We ran mBJ calculations in VASP for 13 crystals of three elements, and the table gives their effective hole mass, band gap and effective electron mass. All structures used here come from a prior relaxation with PBEsol.

| crystal | structure | hole mass (mₑ) | band gap (eV) | electron mass (mₑ) |
|---|---|---|---|---|
| In4SbP3 | P-43m | 0.2 | 0.8 | 0.095 |
| GaAl3As4 | P3m1 | 0.3 | 1.9 | 0.161 |
| Cd4Te3Se | P-43m | 0.3 | 1.7 | 0.150 |
| Al5Sb3As2 | I-4m2 | 0.3 | 1.4 | 0.224 |
| ScInN2 | R-3m | 0.5 | 2.8 | 0.869 |
| AlGaO3 | R3c | 1.7 | 5.9 | 0.393 |
| SnSiO4 | I4_1md | 1.7 | 4.1 | 0.349 |
| ZrSiC2 | R3m | 0.7 | 1.5 | 0.533 |
| Al3BiO6 | Pm | 1.3 | 1.7 | 0.869 |
| Al2SbAs | Cm | 0.3 | 1.3 | 0.168 |
| Sr2SnS4 | Ama2 | 1.4 | 3.5 | 0.928 |
| MgGeO3 | Pnma | 1.6 | 4.7 | 0.460 |
| B3P2N | Imm2 | 0.3 | 1.5 | 0.413 |

There is a tendency for the band gap to be larger in crystals whose effective hole mass is larger. ZrSiC2 and GaAl3As4 go against this. The effective hole mass is 0.7 mₑ for ZrSiC2 and 0.3 mₑ for GaAl3As4, while the band gap is 1.5 eV for ZrSiC2 and 1.9 eV for GaAl3As4, so ZrSiC2 has the smaller band gap despite its larger effective hole mass.

Averaged over the 4 crystals that contain oxygen, the band gap is 4.1 eV, against 1.8 eV for the rest. No crystal here exceeds the band gap of AlGaO3, which is 5.9 eV, and none falls below that of In4SbP3, which is 0.8 eV.